### Band gap, Debye temperature and shear modulus of crystals that contain strontium from calculation

The table below gives the band gap, Debye temperature and shear modulus for 18 crystals that contain strontium. All values were obtained from PBEsol calculations carried out in the unnamed code.

| crystal | band gap (eV) | elastic Debye temperature (K) | shear modulus (GPa) |
|---|---|---|---|
| SrCa7 (P-6m2) | 0.00 | 219.37 | 9.65 |
| SrLi2CdSb2 (Pmc2_1) | 0.42 | 186.14 | 13.48 |
| Ba2SrCaAg4Bi4 (C2/m) | 0.00 | 190.03 | 24.74 |
| SrCdGe (P-6m2) | 0.00 | 240.82 | 26.76 |
| SrZnGaPt (R3m) | 0.00 | 224.57 | 28.05 |
| Ba2SrSi6 (C2/m) | 0.00 | 352.37 | 38.86 |
| BaSrCu2Ge6 (Amm2) | 0.00 | 298.33 | 39.09 |
| SrNiGe3 (I4mm) | 0.00 | 330.09 | 45.29 |
| SrZnCuGe2 (I-4m2) | 0.00 | 331.13 | 45.52 |
| SrCaZn4P4 (C2/m) | 0.71 | 397.54 | 46.15 |
| SrCaAu4O8 (I-4) | 1.67 | 315.40 | 46.83 |
| BaSr3CaO5 (Cm) | 2.50 | 414.27 | 52.73 |
| SrCaHf2O6 (Fm-3m) | 3.68 | 518.88 | 99.15 |
| SrTi2SnO6 (P4/mmm) | 1.48 | 627.66 | 104.27 |
| BaSrHf2O6 (Fm-3m) | 3.65 | 494.89 | 104.54 |
| SrMgTi2O6 (Fm-3m) | 1.94 | 722.90 | 106.85 |
| SrTaNO2 (C2/m) | 1.08 | 522.91 | 111.09 |
| Sr2SiGeO6 (Fm-3m) | 1.35 | 736.93 | 142.13 |

A higher Debye temperature is, for most of the crystals, accompanied by a higher shear modulus. For Ba2SrSi6 and SrCaAu4O8 the trend is reversed: Ba2SrSi6 has the higher Debye temperature of the two (352.37 K against 315.40 K), while its shear modulus is lower (38.86 GPa against 46.83 GPa). With a shear modulus of 142.13 GPa, Sr2SiGeO6 stands at the upper end of the range, while SrCa7, at 9.65 GPa, marks the lower end.

It is well established that PBEsol tends to give band gaps smaller than those measured.